### Carbon-doped crystals: computed change in volume per atom, distance to the site's neighbours and density of states near the Fermi level

Collected here are the change in volume per atom, distance to the site's neighbours and density of states near the Fermi level of 9 carbon-doped crystals, as obtained from r2SCAN calculations in VASP 6.6.1.

```
crystal  crystal structure                     defect  change in volume (%)  mean distance to neighbours (Å)  DOS within 0.4 eV of the Fermi level (states/eV per atom)
Hf2S              P6_3/mmc  C-doped, cell of 24 atoms                 −1.60                            2.437                                                       0.32
MoP                WC type  C-doped, cell of 36 atoms                 −1.52                            2.349                                                       0.40
WB2               P6_3/mmc  C-doped, cell of 24 atoms                 −0.92                            1.752                                                       0.15
HfB2                P6/mmm  C-doped, cell of 24 atoms                 −0.91                            1.775                                                       0.13
KCu4S3              P4/mmm  C-doped, cell of 32 atoms                 −0.85                            1.898                                                       0.45
ReB2              P6_3/mmc  C-doped, cell of 24 atoms                 −0.58                            1.786                                                       0.17
Mn2B                I4/mcm  C-doped, cell of 24 atoms                 −0.43                            2.122                                                       0.98
KNb4O5F             P4/mmm  C-doped, cell of 33 atoms                  0.36                            2.060                                                       0.29
Zr3N2                 R-3c  C-doped, cell of 30 atoms                  0.55                            2.306                                                       0.46
```

On the whole, a higher density of states near the Fermi level goes with a larger distance to the site's neighbours in this table. Compared with C-doped Hf2S, C-doped Mn2B has the higher density of states near the Fermi level (0.98 states/eV per atom against 0.32 states/eV per atom). Even so, its distance to the site's neighbours is smaller: 2.122 Å against 2.437 Å. C-doped Hf2S has the largest distance to the site's neighbours in the table, 2.437 Å, and C-doped WB2 the smallest distance to the site's neighbours, 1.752 Å.